Data set of crystals of two elements with band gaps

Listed below are the band gaps of 10 crystals of two elements, as calculated with PBE+SOC in GPAW 26.7.0. All structures were first relaxed with PBEsol, and these relaxed structures were used here. No calculation is needed for the mean atomic mass, which follows from the formula alone.

\begin{tabular}{lrr}
\hline
crystal & band gap (eV) & mean atomic mass (u) \\
\hline
AlN (wurtzite) & 4.19 & 20 \\
ZnO (wurtzite) & 0.77 & 41 \\
ZnS (wurtzite) & 2.26 & 49 \\
NiCu5 (P-6m2) & 0.00 & 63 \\
ZnSe (wurtzite) & 1.26 & 72 \\
Ge9Sn (Imm2) & 0.00 & 77 \\
ZnTe (wurtzite) & 1.03 & 96 \\
RhMo (R-3m) & 0.00 & 99 \\
PtTe (WC type) & 0.00 & 161 \\
Au3Pd (Cu3Au type) & 0.00 & 174 \\
\hline
\end{tabular}

A single element is replaced by the next heavier one from the same group in this series, but the band gap neither rises nor falls throughout: ZnO 0.77 eV, ZnS 2.26 eV, ZnSe 1.26 eV, ZnTe 1.03 eV. A higher mean atomic mass usually comes with a smaller band gap in this table, with some exceptions. Not every pair follows this. ZnTe has a higher mean atomic mass than NiCu5, 96 u against 63 u, yet its band gap is larger: 1.03 eV against 0.00 eV. With a mean atomic mass of 72 u against 41 u for ZnO, ZnSe has the higher mean atomic mass of the two. Here too the tendency fails, since the band gap of ZnSe (1.26 eV) is larger than that of ZnO (0.77 eV).